Here are 7 point defects in crystals that contain nitrogen, each with its maximum gap near the Fermi level and maximum atomic spin moment. The numbers come from calculations with r2SCAN, run in GPAW.

```json
[
  {"crystal": "Ge3N4", "crystal structure": "Fd-3m", "defect": "Mn-doped, cell of 28 atoms", "max. gap near the Fermi level (eV)": 1.8, "max. spin moment of an atom (μB)": 2.90},
  {"crystal": "LaTiNO2", "crystal structure": "I2_12_12_1", "defect": "25% Cl", "max. gap near the Fermi level (eV)": 1.3, "max. spin moment of an atom (μB)": 0.41},
  {"crystal": "Ge2SnN4", "crystal structure": "P2_1/m", "defect": "Al-doped, cell of 28 atoms", "max. gap near the Fermi level (eV)": 1.4, "max. spin moment of an atom (μB)": 0.14},
  {"crystal": "Si3Sn3N8", "crystal structure": "Pm", "defect": "B-doped, cell of 28 atoms", "max. gap near the Fermi level (eV)": 1.7, "max. spin moment of an atom (μB)": 0.14},
  {"crystal": "SiGe5N8", "crystal structure": "Pm", "defect": "20% Sb", "max. gap near the Fermi level (eV)": 0.5, "max. spin moment of an atom (μB)": 0.19},
  {"crystal": "InAlN2", "crystal structure": "P3m1", "defect": "5.56% C", "max. gap near the Fermi level (eV)": 0.8, "max. spin moment of an atom (μB)": 0.17},
  {"crystal": "Mg3BN3", "crystal structure": "P6_3/mmc", "defect": "Ge-doped, cell of 42 atoms", "max. gap near the Fermi level (eV)": 0.8, "max. spin moment of an atom (μB)": 0.17}
]
```

At the top of the maximum gap near the Fermi level scale sits Mn-doped Ge3N4, with 1.8 eV. At the bottom sits SiGe5N8 with 20% Sb, with 0.5 eV. Knowing the maximum gap near the Fermi level of a crystal here says little about its maximum atomic spin moment.